### Distance to the site's neighbours, change in volume per atom and substitution energy computed for rhenium-doped crystals

We collect here the distance to the site's neighbours, change in volume per atom and substitution energy of 16 rhenium-doped crystals. Each value was computed with PBEsol using the unnamed code.

| crystal | crystal structure | defect | mean distance to neighbours (Å) | change in volume (%) | substitution energy (eV) |
|---|---|---|---|---|---|
| MoP | WC type | Re-doped, cell of 36 atoms | 2.4327 | -0.16 | 0.84 |
| ScTaO4 | P2/c | Re-doped, cell of 24 atoms | 1.9683 | -0.27 | 5.81 |
| Ni | fcc | Re-doped, cell of 27 atoms | 2.4613 | 1.28 | 0.07 |
| Pd | fcc | Re-doped, cell of 27 atoms | 2.6962 | -0.15 | -0.22 |
| AlRu | CsCl type | Re-doped, cell of 32 atoms | 2.5660 | 0.50 | 0.93 |
| BiFeO3 | R3c | Re-doped, cell of 40 atoms | 1.9618 | 1.13 | 0.74 |
| CdTe | zinc blende | Re-doped, cell of 32 atoms | 2.5689 | -0.87 | 4.61 |
| RuSi | P2_13 | Re-doped, cell of 32 atoms | 2.6945 | 0.37 | 0.90 |
| ZrO2 | P4_2/nmc | Re-doped, cell of 48 atoms | 1.9927 | -1.14 | 8.27 |
| In2S3 | R-3c | Re-doped, cell of 30 atoms | 2.3828 | -1.70 | 1.45 |
| Nb3Mo13 | Pm-3m | Re-doped, cell of 32 atoms | 2.7176 | -0.19 | -0.03 |
| Cu2ZnSnSe4 | I-42m | Re-doped, cell of 40 atoms | 2.3760 | -1.49 | 2.63 |
| Mn2Al | I4/mmm | Re-doped, cell of 27 atoms | 2.4748 | 1.75 | 0.33 |
| Cu2ZnSnS4 | I-4 | Re-doped, cell of 32 atoms | 2.2203 | 2.46 | 3.06 |
| ZnS | wurtzite | Re-doped, cell of 48 atoms | 2.2883 | 0.06 | 5.01 |
| SrTiO3 | I4/mcm | Re-doped, cell of 40 atoms | 1.9546 | 0.60 | 5.41 |

- The data show a tendency for the distance to the site's neighbours and the substitution energy to move in opposite directions. A crystal with a larger distance to the site's neighbours mostly has a lower substitution energy.
- One exception concerns Re-doped CdTe and Re-doped BiFeO3. Of the two, Re-doped CdTe has the larger distance to the site's neighbours, at 2.5689 Å compared with 1.9618 Å. Its substitution energy of 4.61 eV is nevertheless higher than the 0.74 eV found for Re-doped BiFeO3.
- The tendency also fails for Re-doped RuSi and Re-doped Ni. Of the two, Re-doped RuSi has the larger distance to the site's neighbours, at 2.6945 Å, while Re-doped Ni has 2.4613 Å. The substitution energy of Re-doped RuSi, at 0.90 eV, is higher than that of Re-doped Ni, at 0.07 eV.
- With 2.5660 Å and 2.5689 Å, the distances to the site's neighbours of Re-doped AlRu and Re-doped CdTe are close. Their substitution energies of 0.93 eV and 4.61 eV are not.
- Averaged over the 4 crystals that contain oxygen, the distance to the site's neighbours is 1.9693 Å. For the rest of the table the mean is 2.4899 Å.

Only neutral defects are treated. The reference for the exchanged atoms is the pure elements.